The table below lists the density of states near the Fermi level and Fermi velocity of 9 crystals that contain scandium. All values were calculated with WC in FLEUR. The structures used here had been relaxed beforehand with a different method, r2SCAN.

| crystal | DOS within 0.2 eV of the Fermi level (states/eV per atom) | mean Fermi velocity (×10⁵ m/s) |
|---|---|---|
| ScP2 (P6/mmm) | 0.48 | 8.070 |
| ScInAu2 (Heusler) | 0.46 | 7.223 |
| ScC2 (P6/mmm) | 0.35 | 6.354 |
| ScB2 (P6/mmm) | 0.31 | 5.969 |
| ScC (rock salt) | 0.71 | 5.655 |
| ScH2 (fluorite) | 0.24 | 5.495 |
| LiScAuSn (F-43m) | 0.56 | 4.063 |
| ScAl (Fd-3m) | 1.26 | 2.867 |
| ScInTe2 (R-3m) | 0.23 | 2.628 |

No crystal here exceeds ScAl in density of states near the Fermi level, which reaches 1.26 states/eV per atom, and none falls below ScInTe2, which comes to 0.23 states/eV per atom. Sorting by density of states near the Fermi level does not put the Fermi velocity values into any recognisable order.